A table of 7 films that contain zinc is given below, with the band gap and ionisation energy of each. These quantities were computed with PBE+D3, and CP2K 2026.2 was used for the calculations. A different method, PBE, had been used to relax the crystal structures before these calculations were made.

```
crystal          crystal structure                    film  band gap (eV)  ionisation energy (eV)
Zn3Te2O(10-10)                   –  11 Å, O at the surface            0.6                   5.162
ZnAs(001)                     Pbca                   7.6 Å            0.9                   4.753
ZnAlInO4(11-20)                R3m                   4.9 Å            1.2                   5.761
ZnIn2Se4(101)                I-42m                   5.2 Å            1.4                   6.269
ZnGeO3(11-20)                  R3c                   5.1 Å            1.4                   6.784
MgZn3O4(11-20)                P3m1                   6.6 Å            1.8                   6.002
ZnS(10-10)                wurtzite                  13.3 Å            2.2                   6.054
```

In general, the band gap tends to be larger where the ionisation energy is higher. This is a tendency, not a strict rule. The trend does not hold everywhere. Compared with ZnS(10-10), ZnGeO3(11-20) has a higher ionisation energy (6.784 eV against 6.054 eV), but its band gap is smaller (1.4 eV against 2.2 eV).